Table of mean nearest-neighbour distance and band gap for crystals that contain nitrogen

Using Quantum ESPRESSO with PBE+D3(BJ), mean nearest-neighbour distance and band gap were computed for 10 crystals that contain nitrogen, and these values make up the table below. Band gaps calculated with PBE+D3(BJ) are usually smaller than measured ones.

\begin{tabular}{lrrr}
\hline
crystal & structure & mean nearest-neighbour distance (Å) & band gap (eV) \\
\hline
HgH4C4N2Cl2 & C2/m & 1.4777 & 2.25 \\
Ca2NCl & P-3m1 & 2.5503 & 2.17 \\
InBAsN & P-6m2 & 2.0111 & 0.57 \\
GaN & rock salt & 2.1175 & 0.55 \\
AlGaIn2N4 & Pmm2 & 2.0442 & 0.35 \\
InBSbN & P-6m2 & 2.1058 & 0.00 \\
In2B2PN3 & P3m1 & 2.0027 & 0.00 \\
Ag4C2N3F3 & P-62m & 1.6719 & 0.00 \\
B7SbN8 & Pmm2 & 1.5081 & 0.00 \\
AlB3AsN3 & P3m1 & 1.7041 & 0.00 \\
\hline
\end{tabular}

Splitting the table helps. For the 5 crystals that contain boron, the mean band gap is 0.11 eV, and for the remaining ones it is 1.06 eV. Comparing band gap with mean nearest-neighbour distance row by row, no consistent pattern appears.